### Films with (100) faces that contain copper: surface energy and mean nearest-neighbour distance

For 17 films with (100) faces that contain copper I have computed the surface energy and mean nearest-neighbour distance with SevenNet-l3i5, using SevenNet 0.13.0. The results are collected in the table below.

```
crystal        crystal structure    film  surface energy (J/m²)  mean nearest-neighbour distance (Å)
La2CdCu2(100)               Cmmm   4.3 Å                  0.668                                2.724
Cu2AuSn3(100)               C2/m  10.9 Å                  0.460                                2.661
TiNbCu2(100)                P2/m   9.6 Å                  1.891                                2.607
NaCuSe(100)               P4/nmm   8.1 Å                  0.285                                2.589
GdAl3Cu(100)                I4mm   6.2 Å                  1.186                                2.563
TiCu(100)                 P4/nmm   7.8 Å                  1.877                                2.561
ZrCuSiAs(100)             P4/nmm   5.5 Å                  1.465                                2.542
Cu2SiTe3(100)               Imm2   8.4 Å                  0.183                                2.521
Al2Cu(100)                I4/mcm  12.0 Å                  1.082                                2.507
Al4CuRu(100)              P2_1/m   8.2 Å                  1.450                                2.487
NiCu2(100)                  C2/m  15.2 Å                  1.996                                2.465
Ni2Cu3(100)                 C2/m   7.2 Å                  1.880                                2.457
LaCuTeO(100)              P4/nmm  10.3 Å                  0.549                                2.443
Co2Cu(100)                I4/mmm   3.8 Å                  2.184                                2.316
Ba2CuO3(100)                Immm   7.6 Å                  0.854                                2.153
CuSnO2(100)               P4/nmm   5.7 Å                  0.506                                2.052
SrCu2O3(100)                Pmmn   5.9 Å                  0.783                                2.016
```

The highest surface energy in the table belongs to Co2Cu(100) and the lowest to Cu2SiTe3(100). The surface energy gives little indication of the mean nearest-neighbour distance here. The two do not appear to be related in any clear way.